So far, 8 sheets that contain sulfur have been calculated with r2SCAN in GPAW 26.7.0, and their electron affinity, band gap and ionisation energy are listed in the table. The crystal structures used here had been relaxed beforehand with r2SCAN+D3(BJ).

\begin{tabular}{lrrrr}
\hline
crystal & form & electron affinity (eV) & band gap (eV) & ionisation energy (eV) \\
\hline
MnS2 & single layer & 5.29 & 0.81 & 6.11 \\
PtSnS4 & 2 layers & 5.09 & 1.25 & 6.35 \\
MoS2 & 2 layers & 4.39 & 1.28 & 5.67 \\
ZrHfS4 & 2 layers & 5.25 & 1.48 & 6.73 \\
GeSnS4 & 3 layers & 4.58 & 1.53 & 6.10 \\
HfS2 & single layer & 5.06 & 1.65 & 6.71 \\
SnS2 & 4 layers & 5.16 & 1.88 & 7.04 \\
W3MoS8 & single layer & 4.11 & 1.88 & 5.99 \\
\hline
\end{tabular}

At 5.29 eV, the electron affinity of MnS2 is the largest in the set, while W3MoS8 comes lowest with 4.11 eV. As a rule, a higher ionisation energy goes along with a larger electron affinity in this table. For HfS2 and MnS2, things go the other way: HfS2 leads in ionisation energy with 6.71 eV against 6.11 eV, but its electron affinity is smaller, at 5.06 eV compared with 5.29 eV.